## Films that contain indium: calculated surface energy, mean nearest-neighbour distance, band gap and work function

For 10 films that contain indium, the table gives the surface energy, mean nearest-neighbour distance, band gap and work function as we calculate them with PBEsol, using Quantum ESPRESSO.

```
crystal        crystal structure    film  surface energy (J/m²)  mean nearest-neighbour distance (Å)  band gap (eV)  work function (eV)
InAgSe2(100)              P4/nmm   5.9 Å                   0.56                               2.6656          0.000                4.80
In2Ag(101)                I4/mcm  10.8 Å                   0.66                               2.8540          0.000                4.14
In2Cu(010)                  C2/m   5.2 Å                   0.69                               2.6085          0.000                4.27
BaAl2In2(010)               Imm2   9.5 Å                   0.73                               2.9148          0.000                3.67
InAu3(100)                  Pmmn   4.7 Å                   0.82                               2.9036          0.000                4.75
Li2InPd(110)               F-43m   4.5 Å                   0.86                               2.6410          0.000                3.68
InBAsN(11-20)                R3m   5.2 Å                   0.95                               1.7663          0.000                4.77
In2Ni3Au(100)               I4mm   5.8 Å                   1.35                               2.4838          0.000                4.61
InCuO2(10-10)               R-3m   4.8 Å                   1.45                               1.8699          0.000                5.41
AlIn4N5(110)                C2/m  12.1 Å                   1.87                               2.1217          0.000                4.76
```

InBAsN(11-20) gives the smallest mean nearest-neighbour distance we find in this table, 1.7663 Å, while BaAl2In2(010) gives the largest mean nearest-neighbour distance, 2.9148 Å. Sorting the rows by surface energy shows that the mean nearest-neighbour distance mostly drops along the way, so a higher surface energy tends to mean a smaller mean nearest-neighbour distance. The tendency does not hold for BaAl2In2(010) and InAgSe2(100). Although BaAl2In2(010) has the higher surface energy of the two, 0.73 J/m² against 0.56 J/m², its mean nearest-neighbour distance of 2.9148 Å is larger than the 2.6656 Å of InAgSe2(100).